For 11 crystals of space group Cm, we calculated the mean nearest-neighbour distance and formation energy with rev-vdW-DF2, using CP2K 2026.2, and collect the results in the following table. The column with the mean atomic mass contains no calculated values. These follow from the formula of each crystal.

```
crystal       mean nearest-neighbour distance (Å)  formation energy (eV/atom)  mean atomic mass (u)
Se3S5                                      2.2341                       0.128                  49.7
ReMo2S6                                    2.3934                      -0.892                  63.4
Se7S                                       2.4651                       0.112                  73.1
Ta3Nb3Br16                                 2.6295                      -1.182                  95.5
ZrHfTiTe2Se4                               2.6661                      -1.156                  98.7
NbMo3Te6Se2                                2.6772                      -0.365                 108.7
Al3GaInSb5                                 2.7081                      -0.161                  87.4
In5Sb2As3                                  2.7180                      -0.124                 104.2
TaNbMo3                                    2.7497                      -0.127                 112.3
Ge2Sb2Te5                                  2.8483                      -0.089                 114.1
Ge2BiSb3Te8                                3.0069                      -0.018                 124.3
```

The largest mean nearest-neighbour distance in the table belongs to Ge2BiSb3Te8, with 3.0069 Å, and the smallest mean nearest-neighbour distance to Se3S5, with 2.2341 Å. In most cases, a higher mean atomic mass goes together with a larger mean nearest-neighbour distance. The trend does not hold for ZrHfTiTe2Se4 and Al3GaInSb5. Although ZrHfTiTe2Se4 has the higher mean atomic mass of the two (98.7 u against 87.4 u), its mean nearest-neighbour distance is smaller than that of Al3GaInSb5 (2.6661 Å against 2.7081 Å).